This table covers 6 sheets that contain boron and gives energy above the bulk, mean nearest-neighbour distance and layer spacing for each. The values come from PBE+D3(BJ) calculations run in VASP 6.6.1.

```
crystal       form  energy above the bulk (J/m²)  mean nearest-neighbour distance (Å)  layer spacing (Å)
VGeBC     3 layers                           0.7                               1.9549               7.30
Y2BBr2N   2 layers                           0.3                               2.1912               9.88
NiBBiN    2 layers                           0.9                               1.8858               7.86
BNO2      3 layers                           0.3                               1.4420               5.54
GaB3AsN3  2 layers                           0.5                               1.5673               6.77
Hg3B2O6   2 layers                           0.5                               1.5601               2.36
```

The largest layer spacing belongs to Y2BBr2N (9.88 Å), and the smallest layer spacing to Hg3B2O6 (2.36 Å). Mean nearest-neighbour distance and layer spacing go together, as a rule. A larger mean nearest-neighbour distance mostly comes with a larger layer spacing. Exceptions exist. Take VGeBC: its mean nearest-neighbour distance, 1.9549 Å, is larger than that of NiBBiN, 1.8858 Å. Yet its layer spacing, 7.30 Å, is smaller than that of NiBBiN, 7.86 Å.